### Worked example: substitution energy, change in volume per atom and distance to the site's neighbours of point defects in crystals that contain barium

Here we look at 7 point defects in crystals that contain barium. For each one, the substitution energy, change in volume per atom and distance to the site's neighbours were calculated with PBEsol, using VASP 6.6.1.

| crystal | crystal structure | defect | substitution energy (eV) | change in volume (%) | mean distance to neighbours (Å) |
|---|---|---|---|---|---|
| Ba2AgIO6 | Fm-3m | Te-doped, cell of 40 atoms | −1.764 | −0.946 | 1.954 |
| Ba2ZrTaO6 | Fm-3m | Sc-doped, cell of 40 atoms | −0.955 | −0.441 | 2.126 |
| BaSrAl8 | C2/m | Zn-doped, cell of 30 atoms | −0.229 | −0.569 | 2.612 |
| BaO2 | I4/mmm | Ca-doped, cell of 24 atoms | 0.272 | −1.587 | 2.620 |
| Ba2LaCu3O6 | P4/mmm | K-doped, cell of 24 atoms | 3.257 | −1.452 | 2.840 |
| Ba3SrNb2O9 | P-3m1 | La-doped, cell of 30 atoms | 0.319 | −1.220 | 2.844 |
| Ba2ZnSb2 | Ibam | Hg-doped, cell of 30 atoms | 0.226 | 1.130 | 2.883 |

- In most cases, a crystal whose distance to the site's neighbours is larger also has a higher substitution energy.
- Compared with K-doped Ba2LaCu3O6, Hg-doped Ba2ZnSb2 has the larger distance to the site's neighbours (2.883 Å against 2.840 Å), yet its substitution energy of 0.226 eV is lower than the 3.257 eV of K-doped Ba2LaCu3O6.
- Compare K-doped Ba2LaCu3O6 with La-doped Ba3SrNb2O9. Their distance to the site's neighbours is almost identical, at 2.840 Å and 2.844 Å, yet the substitution energy is 3.257 eV for K-doped Ba2LaCu3O6 and 0.319 eV for La-doped Ba3SrNb2O9.

We treat the defects as neutral, and the energies assume that atoms are exchanged with the pure elements.